### Density, formation energy and volume per atom of crystals that contain cobalt

The following table gives calculated density, formation energy and volume per atom for 15 crystals that contain cobalt. The calculations used PBE and were carried out with VASP. The mean atomic mass is not a calculated result. It follows directly from the chemical formula.

```
crystal,structure,density (g/cm³),formation energy (eV/atom),mean atomic mass (u),volume per atom (Å³)
LiCoPO4,R-3,3.33,-1.83,22.98,11.5
SrCoO2,P4/mmm,5.56,-1.81,44.64,13.3
CrFeCoO4,Imma,5.44,-1.36,32.97,10.1
Zr3CoRuWSi3,Pm,8.13,-0.79,77.97,15.9
Ta4CoNi3Si4,Pm,10.99,-0.69,89.26,13.5
Co2NiSi6,Immm,4.93,-0.46,38.34,12.9
FeCoNi2B4,Pm,7.22,-0.33,34.43,7.9
CoNiB,Fmmm,8.18,-0.26,42.81,8.7
Ta2NbCo9,P4/mmm,11.38,-0.22,82.10,12.0
TaNbCo6,P-6m2,10.88,-0.21,78.43,12.0
TaCo6Mo,P-6m2,11.17,-0.15,78.81,11.7
Al3CoAg2,P3m1,6.38,-0.12,59.27,15.4
CoCu2AuP2,Pmn2_1,8.57,-0.05,74.16,14.4
CoIr,P4mm,16.29,0.05,125.58,12.8
Co3IrRu3,P3m1,12.44,0.08,96.03,12.8
```

Values of the formation energy lie between -1.83 eV/atom, for LiCoPO4, and 0.08 eV/atom, for Co3IrRu3. Crystals with a higher formation energy tend to have a higher density as well, although the relation is not strict. Al3CoAg2 and Ta4CoNi3Si4 run against the tendency: with a formation energy of -0.12 eV/atom against -0.69 eV/atom, Al3CoAg2 has the higher formation energy, whereas its density, 6.38 g/cm³ against 10.99 g/cm³, is lower. Another exception is found for CoCu2AuP2 and Ta2NbCo9. Of the two, CoCu2AuP2 has the higher formation energy, at -0.05 eV/atom against -0.22 eV/atom, while its density (8.57 g/cm³) is lower than that of Ta2NbCo9 (11.38 g/cm³). Separating the 3 crystals that contain oxygen from the others gives mean values of the formation energy of -1.67 eV/atom and -0.26 eV/atom, respectively.